The maximum zone-centre phonon frequency without LO shift and lattice parameter a of crystals of space group P3m1 that contain selenium

This table covers 9 crystals of space group P3m1 that contain selenium. For each, the maximum zone-centre phonon frequency without LO shift and lattice parameter a were computed with PBE. The unnamed code was used.

```
crystal,"max. phonon at Γ, no LO shift (cm⁻¹)",a (Å)
Zn4Hg4SeS7,312.75,4.0494
Zn3CdSe4,222.69,4.1208
LiYTeSe,294.85,4.1604
ZnPbTeSe,188.19,4.1893
MgCdSeS,292.41,4.2105
CdPbSe2,166.69,4.4217
Ca3SiSe,320.96,4.7121
Sr3SiSe,249.18,4.9690
Ba3SiSe,215.37,5.1672
```

For these crystals, the maximum zone-centre phonon frequency without LO shift cannot be told from the lattice parameter a. No clear relation is found. The lattice parameter a ranges from 4.0494 Å for Zn4Hg4SeS7 to 5.1672 Å for Ba3SiSe.